Here we gather the calculated lattice parameter a, formation energy, lattice parameter b and maximum zone-centre phonon frequency without LO shift of 6 crystals of space group Fmm2 that contain sulfur. Every value was obtained with PET-MAD-S 1.6 using UPET 0.3.1.

| crystal | a (Å) | formation energy (eV/atom) | b (Å) | max. phonon at Γ, no LO shift (cm⁻¹) |
|---|---|---|---|---|
| K2HgSnTe2S2 | 8.43 | -0.69 | 9.0789 | 315.3 |
| Ag2HgSnTe2S2 | 8.41 | -0.23 | 8.8638 | 284.8 |
| Na2HgSnTe2S2 | 8.40 | -0.66 | 9.0180 | 311.2 |
| Au2HgSnTe2S2 | 8.40 | -0.10 | 8.7858 | 287.3 |
| ZnCu2PbSe2S2 | 7.91 | -0.45 | 7.9293 | 285.7 |
| TiZnCu2Se2S2 | 7.71 | -0.83 | 7.7456 | 390.1 |

K2HgSnTe2S2 stands out with a lattice parameter a of 8.43 Å, the largest in the table, while the lattice parameter a of TiZnCu2Se2S2, at 7.71 Å, is the smallest. On the whole, the lattice parameter b and the lattice parameter a rise together: where the lattice parameter b is larger, the lattice parameter a is mostly larger too, with some exceptions. A counterexample is provided by Na2HgSnTe2S2, whose lattice parameter b of 9.0180 Å is larger than the 8.8638 Å of Ag2HgSnTe2S2, while its lattice parameter a (8.40 Å) is nevertheless smaller than the 8.41 Å of Ag2HgSnTe2S2.